The density and mean nearest-neighbour distance of 12 crystals of space group Immm follow. They were calculated with UPET, using PET-OMat-S. The mean atomic mass is not a calculated result. It follows from the formula.

| crystal | density (g/cm³) | mean nearest-neighbour distance (Å) | mean atomic mass (u) |
|---|---|---|---|
| Pt2Mo | 17.517 | 2.7500 | 162.04 |
| Ca3Ga8 | 4.618 | 2.7243 | 61.64 |
| Sc2AlAs3 | 4.686 | 2.6812 | 56.94 |
| NiCuPd2Sn2 | 9.452 | 2.6794 | 95.42 |
| Sc2AlP3 | 3.214 | 2.5767 | 34.97 |
| Y4InN5 | 6.218 | 2.4203 | 54.05 |
| ZrTi6MoS16 | 3.399 | 2.3813 | 41.14 |
| Zr2HfCN2 | 9.025 | 2.2837 | 66.83 |
| Sc2AlN3 | 4.148 | 2.1396 | 26.49 |
| Mg4CdO5 | 4.558 | 2.1246 | 28.96 |
| Mg2NbO3 | 5.043 | 2.0986 | 31.59 |
| SiGe3O8 | 5.553 | 1.8463 | 31.16 |

The highest density belongs to Pt2Mo, at 17.517 g/cm³. The lowest density belongs to Sc2AlP3, at 3.214 g/cm³. In most cases a higher density goes with a higher mean atomic mass. This is a tendency, not a law. An exception: Mg4CdO5 has a higher density than Sc2AlP3 (4.558 g/cm³ against 3.214 g/cm³). Its mean atomic mass is lower all the same (28.96 u against 34.97 u). The atoms of Sc2AlP3 are heavier on average, yet Sc2AlP3 is less dense than Mg4CdO5. The reason is volume. The volume per atom is 18.069 Å³ for Sc2AlP3 and 10.552 Å³ for Mg4CdO5. Density is mean atomic mass over volume per atom, so the larger volume decides it. The density is not monotonic in Sc2AlN3 4.148 g/cm³, Sc2AlP3 3.214 g/cm³, Sc2AlAs3 4.686 g/cm³, although only one element changes down the group.